The rows hold 8 crystals with the wurtzite structure. Their elastic constant C44, lattice parameter c and longitudinal speed of sound are calculated values, obtained with r2SCAN+rVV10 in VASP.

```
crystal	C44 (GPa)	c (Å)	longitudinal speed of sound (km/s)
CdTe	11.0	7.5627	3.23
InAs	22.9	7.0603	4.17
HgTe	10.4	7.5899	2.76
InSb	17.3	7.5801	3.63
InP	27.8	6.8232	4.93
HgSe	10.2	7.1307	2.94
CdSe	12.0	7.0612	3.62
InN	49.8	5.7138	5.61
```

Longitudinal speed of sound and elastic constant C44 go together, as a rule. A higher longitudinal speed of sound mostly comes with a higher elastic constant C44. Exceptions exist. Take HgSe: its longitudinal speed of sound, 2.94 km/s, is higher than that of HgTe, 2.76 km/s. Yet its elastic constant C44, 10.2 GPa, is lower than that of HgTe, 10.4 GPa. Split the table. The 4 crystals that contain indium average 29.4 GPa in elastic constant C44, the remaining ones 10.9 GPa.